Computed defect formation energy, maximum shift of a host atom, gap between filled and empty levels and outward shift of the neighbours for a set of point defects in crystals that contain magnesium

We compute the defect formation energy, maximum shift of a host atom, gap between filled and empty levels and outward shift of the neighbours of 14 point defects in crystals that contain magnesium with PBEsol, using the unnamed plane-wave code, and collect the results in the table below.

```
crystal	crystal structure	defect	defect formation energy (eV)	max. shift of a host atom (Å)	gap between filled and empty levels (eV)	mean outward shift of neighbours (Å)
MgZnCd2S4	Pm	Cd-on-Zn antisite, cell of 32 atoms	0.235	0.17	1.651	0.163
MgZnSe2	R3m	Se vacancy (next to 3 Mg and 1 Zn), cell of 27 atoms	3.480	0.59	1.644	-0.374
MgCd5S6	P3m1	Cd vacancy (site 5 of 5), cell of 47 atoms	4.199	0.22	0.000	-0.115
Mg3ZnO4	Cmmm	Zn-on-Mg antisite (site 2 of 2), cell of 32 atoms	2.818	0.02	3.091	0.021
Mg2VGaP4	I-4	Ga vacancy, cell of 31 atoms	2.621	1.44	0.000	-0.672
Mg2SiSnN4	Pc	N vacancy (site 1 of 4), cell of 31 atoms	4.803	0.18	0.074	0.097
MgZn6Te2Se5	R3m	Zn vacancy (site 2 of 6), cell of 41 atoms	1.576	0.29	0.000	-0.280
MgZn2Cd2Te5	R3m	Te vacancy (next to 1 Mg and 3 Zn), cell of 29 atoms	3.225	0.96	0.961	-0.302
MgZnO2	P-4m2	O vacancy, cell of 31 atoms	4.772	0.24	2.078	-0.100
Mg5Zn2O7	C2/m	O vacancy (next to 4 Mg and 2 Zn), cell of 55 atoms	5.525	0.38	2.234	-0.042
Mg2SeS	C2/m	S vacancy, −2.4% biaxial strain in the (11-20) plane, cell of 71 atoms	4.123	0.13	1.071	-0.079
MgZnSi2N4	Pc	Mg vacancy, cell of 31 atoms	6.444	0.21	0.000	0.141
Mg2TeS	P3m1	Te vacancy, cell of 35 atoms	2.525	0.88	1.352	-0.171
MgHgTeSe	R3m	Se vacancy, cell of 27 atoms	2.303	1.53	0.611	-0.143
```

The Cd-on-Zn antisite in MgZnCd2S4 has the largest outward shift of the neighbours in the table (0.163 Å), and the Ga vacancy in Mg2VGaP4 has the smallest outward shift of the neighbours (-0.672 Å). A larger maximum shift of a host atom mostly goes with a smaller outward shift of the neighbours in this set. One exception is the Se vacancy in MgHgTeSe: its maximum shift of a host atom is larger than that of the Se vacancy in MgZnSe2 (1.53 Å against 0.59 Å), yet its outward shift of the neighbours is larger (-0.143 Å against -0.374 Å). We consider only neutral defects, and their energies use the pure elements as reference for added or removed atoms.